# Overview of maximum gap near the Fermi level and maximum atomic spin moment in point defects in crystals that contain carbon

Values of maximum gap near the Fermi level and maximum atomic spin moment were calculated for 8 point defects in crystals that contain carbon using LDA in GPAW and are tabulated here. All structures had previously been relaxed with r2SCAN.

| crystal | crystal structure | defect | max. gap near the Fermi level (eV) | max. spin moment of an atom (μB) |
|---|---|---|---|---|
| LiC | Immm | far pair of B dopants, cell of 32 atoms | 1.751 | 0.1 |
| SiCO4 | P2_1 | Ga-doped, cell of 24 atoms | 4.895 | 0.3 |
| CO2 | P4_12_12 | Li interstitial, cell of 25 atoms | 2.966 | 0.2 |
| K2CO3 | C2/c | 25% B | 3.520 | 0.2 |
| C | Ia-3 | Al-doped, cell of 32 atoms | 1.629 | 0.2 |
| SiC | wurtzite | C vacancy, −0.75% biaxial strain in the (0001) plane, cell of 47 atoms | 1.729 | 0.0 |
| Na2MgC2O6 | R-3 | Ga-doped, cell of 44 atoms | 4.352 | 0.1 |
| CaCO3 | R-3c | Ca vacancy, cell of 39 atoms | 4.931 | 0.1 |

The maximum gap near the Fermi level and the maximum atomic spin moment show no clear relation in this table. The Ca vacancy in CaCO3 shows the largest maximum gap near the Fermi level in the table (4.931 eV). The smallest maximum gap near the Fermi level belongs to Al-doped C (1.629 eV). The 5 crystals that contain oxygen have a mean maximum gap near the Fermi level of 4.133 eV, against 1.703 eV for the others. The maximum gap near the Fermi level is almost equal for Ga-doped SiCO4 and the Ca vacancy in CaCO3, at 4.895 eV and 4.931 eV. Their maximum atomic spin moment differs clearly, with 0.3 μB against 0.1 μB.